I calculated the maximum shift of a host atom, defect formation energy and outward shift of the neighbours of 12 nitrogen vacancies in crystals that contain nitrogen with PET-OMat-S+D3(BJ) in UPET 0.3.1 and list the results in the table below.

```
crystal	crystal structure	defect	max. shift of a host atom (Å)	defect formation energy (eV)	mean outward shift of neighbours (Å)
Ge3N4	P6_3/m	N vacancy (site 1 of 2), cell of 27 atoms	0.101	2.2	-0.095
Al2Ga3InN6	Cm	N vacancy (next to 1 Al, 1 Ga and 2 In), cell of 35 atoms	0.240	1.8	-0.080
ZnSiN2	P3m1	N vacancy (next to 3 Si and 1 Zn), cell of 35 atoms	0.185	4.6	-0.052
Si3Ge3N8	Pm	N vacancy (site 4 of 8), cell of 27 atoms	0.239	4.2	-0.049
AlN	wurtzite	N vacancy, cell of 35 atoms	0.030	4.8	-0.025
Si2GeN4	Pm	N vacancy (site 6 of 8), cell of 27 atoms	0.078	5.3	0.000
AlBPN	P-6m2	N vacancy, cell of 35 atoms	0.119	3.5	0.001
Al2InN3	Cm	N vacancy (site 3 of 6), cell of 35 atoms	0.252	3.7	0.012
Al5InN6	P3m1	N vacancy (site 3 of 6), cell of 47 atoms	0.039	4.6	0.014
GaIn3N4	P3m1	N vacancy (site 3 of 4), cell of 31 atoms	0.315	2.0	0.018
MgSiN2	Pna2_1	N vacancy (site 1 of 2), cell of 31 atoms	0.050	4.8	0.039
Mg2SiSnN4	I-4	N vacancy, cell of 31 atoms	0.231	2.8	0.123
```

- The defect formation energy ranges from 1.8 eV for the N vacancy in Al2Ga3InN6 to 5.3 eV for the N vacancy in Si2GeN4.
- Across the table, the maximum shift of a host atom and the defect formation energy broadly move in opposite directions.
- An exception: the N vacancy in Si3Ge3N8 has a larger maximum shift of a host atom than the N vacancy in Ge3N4 (0.239 Å against 0.101 Å), yet its defect formation energy of 4.2 eV is higher than the 2.2 eV of the N vacancy in Ge3N4.
- I find a mean defect formation energy of 4.3 eV for the 5 crystals that contain silicon, and of 3.2 eV for all others.
- For the N vacancy in Al2Ga3InN6 and the N vacancy in Si3Ge3N8, the defect formation energies (1.8 eV and 4.2 eV) differ clearly, although the maximum shifts of a host atom (0.240 Å and 0.239 Å) are nearly the same.

Defect energies are given for neutral defects, with atoms exchanged with the pure elements.